Calculated effective electron mass and band gap of crystals of four elements

The table lists the effective electron mass and band gap of 7 crystals of four elements, as calculated with optB88-vdW in CP2K. All calculations use crystal structures that had previously been relaxed with rVV10. The mean atomic mass follows from the chemical formula alone and is not a result of the calculations.

```
crystal	structure	mean atomic mass (u)	electron mass (mₑ)	band gap (eV)
H4CN2O	P2_12_12	7.51	1.02	5.224
H4CSN2	P2_12_12	9.51	1.27	3.021
H4SeCN2	P2_12_12	15.38	1.29	2.616
TeH4CN2	P2_12_12	21.46	1.22	1.886
Ge2Sn2TeS5	P2_1	67.06	0.94	1.186
Ge2Sn2Te3S3	P2_1	86.17	0.44	0.357
Ge4Sn4Te9S3	P1	100.50	0.32	0.326
```

In most cases, the crystals with a higher mean atomic mass are those with a smaller effective electron mass. An exception is found in H4SeCN2 and H4CN2O: although the mean atomic mass of H4SeCN2 is higher (15.38 u against 7.51 u), its effective electron mass is larger than that of H4CN2O (1.29 mₑ against 1.02 mₑ). The largest effective electron mass in the table belongs to H4SeCN2, at 1.29 mₑ, and the smallest to Ge4Sn4Te9S3, at 0.32 mₑ.